Here is a table of 7 crystals of space group R-3m with their formation energy, mean nearest-neighbour distance and density, all calculated with SevenNet-l3i5 in SevenNet 0.13.0.

```
crystal	formation energy (eV/atom)	mean nearest-neighbour distance (Å)	density (g/cm³)
MnMo	0.2394	2.6326	9.02
MnNi	0.0634	2.4717	8.68
Cu2H3ClO3	-0.7647	1.3409	3.64
K2Pb3Bi	-0.2510	3.5530	6.82
Sc3Zn2AlO8	-2.8029	2.0078	4.30
CoNiSi4	-0.4543	2.3074	4.90
CsLuSe2	-1.7024	3.0432	6.07
```

On the whole, the formation energy rises along with the density: where the density is higher, the formation energy is usually higher too. Sc3Zn2AlO8 goes against this. Its density is higher than that of Cu2H3ClO3 (4.30 g/cm³ against 3.64 g/cm³), yet its formation energy is lower (-2.8029 eV/atom against -0.7647 eV/atom). At the top end of the formation energy column sits MnMo with 0.2394 eV/atom. At the bottom end sits Sc3Zn2AlO8 with -2.8029 eV/atom.